Point defects in crystals that contain silicon: maximum gap near the Fermi level and maximum shift of a host atom

The table lists the maximum gap near the Fermi level and maximum shift of a host atom of 13 point defects in crystals that contain silicon. All values were calculated with PBEsol in GPAW.

```
crystal    crystal structure                                                                       defect  max. gap near the Fermi level (eV)  max. shift of a host atom (Å)
SiGe5N8                   Pm                                            Cu interstitial, cell of 29 atoms                                1.57                            0.5
ScInSi2O7                 C2                                    O vacancy (site 3 of 4), cell of 32 atoms                                3.09                            0.3
Si3Ge3N8                P31c                                                 Si vacancy, cell of 27 atoms                                2.35                            0.3
SiC                   P6_3mc                                   Si vacancy (site 3 of 3), cell of 47 atoms                                0.52                            0.3
Si4SnC5                  I-4                                           C-on-Si antisite, cell of 30 atoms                                1.51                            0.2
Si2SnC3                I-4m2                                          Sn-on-Si antisite, cell of 30 atoms                                1.15                            0.2
Si5Sn                  I-4m2                                          Si-on-Sn antisite, cell of 30 atoms                                0.33                            0.2
Si4Ge                   Imm2                                            Si interstitial, cell of 31 atoms                                0.31                            0.1
Zr2SiGeO8                I-4                            Ge-on-Zr antisite (site 2 of 2), cell of 24 atoms                                1.72                            0.1
Si2Ge                  P-3m1  Si-on-Ge antisite, +1% biaxial strain in the (0001) plane, cell of 24 atoms                                0.45                            0.0
SiGe                     R3m                            Si-on-Ge antisite (site 3 of 5), cell of 30 atoms                                0.46                            0.0
SiGe2                   C2/m                  Ge-on-Si antisite (next to 2 Ge and 2 Si), cell of 36 atoms                                0.27                            0.0
Si7Ge                    R3m                            Ge-on-Si antisite (site 1 of 7), cell of 32 atoms                                0.41                            0.0
```

Crystals with a larger maximum shift of a host atom tend to have a larger maximum gap near the Fermi level. The Si vacancy in SiC and the Ge-on-Zr antisite in Zr2SiGeO8 go against this trend. The maximum shift of a host atom of the Si vacancy in SiC is larger (0.3 Å against 0.1 Å). Yet its maximum gap near the Fermi level is smaller: 0.52 eV against 1.72 eV. The maximum gap near the Fermi level ranges from 0.27 eV for the Ge-on-Si antisite in SiGe2 to 3.09 eV for the O vacancy in ScInSi2O7.